Calculated shear modulus, transverse speed of sound and mean nearest-neighbour distance for crystals of 5 elements

This table collects calculated values for 11 crystals of 5 elements. The properties shown are shear modulus, transverse speed of sound and mean nearest-neighbour distance, and every value comes from PBEsol calculations in the unnamed plane-wave code.

```
crystal              shear modulus (GPa)  transverse speed of sound (km/s)  mean nearest-neighbour distance (Å)
LiCuHgPbTe4 (I-4)                     11                              1.30                                2.638
Cs2LiGaH4F2 (C2/m)                    13                              1.80                                2.047
GaCd2AgSeS3 (Cm)                      19                              1.92                                2.389
Li4Cd2GeSnS8 (Pm)                     15                              2.14                                2.354
AlGa2In3Sb4P2 (C2)                    28                              2.33                                2.572
Rb2KTaNb2O9 (P3m1)                    35                              2.41                                2.086
CaMg2ZnCd2O6 (Cm)                     27                              2.42                                2.023
KNaLi6Pb2O8 (P1)                      31                              2.49                                2.018
Al4Ga2Sb3As2P (Pm)                    35                              2.83                                2.493
TiZn2Ni2SiO8 (Imm2)                   66                              3.49                                1.828
Mg4SiGeSn2N8 (P1)                     73                              4.02                                1.928
```

Of all the crystals in the table, LiCuHgPbTe4 has the largest mean nearest-neighbour distance, at 2.638 Å, and TiZn2Ni2SiO8 has the smallest mean nearest-neighbour distance, at 1.828 Å. There is a tendency in the table: where the mean nearest-neighbour distance is larger, the transverse speed of sound is usually lower. It is a tendency, not a strict law, so some crystals may not follow it. One exception is given by Al4Ga2Sb3As2P and Cs2LiGaH4F2, with values of mean nearest-neighbour distance of 2.493 Å and 2.047 Å and values of transverse speed of sound of 2.83 km/s and 1.80 km/s. Here the crystal with the larger mean nearest-neighbour distance, Al4Ga2Sb3As2P, has the higher transverse speed of sound.